Calculated density of states near the Fermi level, substitution energy and distance to the site's neighbours of point defects in crystals that contain niobium

We calculated the density of states near the Fermi level, substitution energy and distance to the site's neighbours of 9 point defects in crystals that contain niobium with HSE06, using the unnamed code, and the results are listed below.

| crystal | crystal structure | defect | DOS within 0.4 eV of the Fermi level (states/eV per atom) | substitution energy (eV) | mean distance to neighbours (Å) |
|---|---|---|---|---|---|
| NbIr | P4/mmm | Ti-doped, cell of 32 atoms | 0.7 | -0.532 | 2.797 |
| Nb4O5 | P4_2/nmc | F-doped, cell of 36 atoms | 0.1 | -0.223 | 2.295 |
| Nb3Au2 | I4/mmm | Mo-doped, cell of 25 atoms | 0.5 | -0.004 | 3.001 |
| Ba2Nb5O9 | P4/mmm | Ta-doped, cell of 32 atoms | 0.1 | 0.027 | 2.084 |
| Nb3Si | Pm-3n | Sb-doped, cell of 32 atoms | 0.8 | 0.155 | 2.930 |
| NbB2 | P6/mmm | V-doped, cell of 54 atoms | 0.3 | 0.359 | 2.391 |
| Nb2Ni | I4/mcm | Mo-doped, cell of 24 atoms | 0.8 | 0.443 | 2.960 |
| NbAl3 | I4/mmm | Cd-doped, cell of 36 atoms | 0.2 | 1.372 | 2.857 |
| NbN | WC type | Pd-doped, cell of 36 atoms | 0.1 | 4.496 | 2.377 |

- On the whole, a higher density of states near the Fermi level goes with a larger distance to the site's neighbours in this table. Expect some exceptions.
- Not every pair follows this. For Sb-doped Nb3Si the density of states near the Fermi level is 0.8 states/eV per atom and the distance to the site's neighbours is 2.930 Å. For Mo-doped Nb3Au2 they are 0.5 states/eV per atom and 3.001 Å. So the higher density of states near the Fermi level here comes with the smaller distance to the site's neighbours.
- Among these crystals, Mo-doped Nb3Au2 has the largest distance to the site's neighbours (3.001 Å) and Ta-doped Ba2Nb5O9 the smallest (2.084 Å).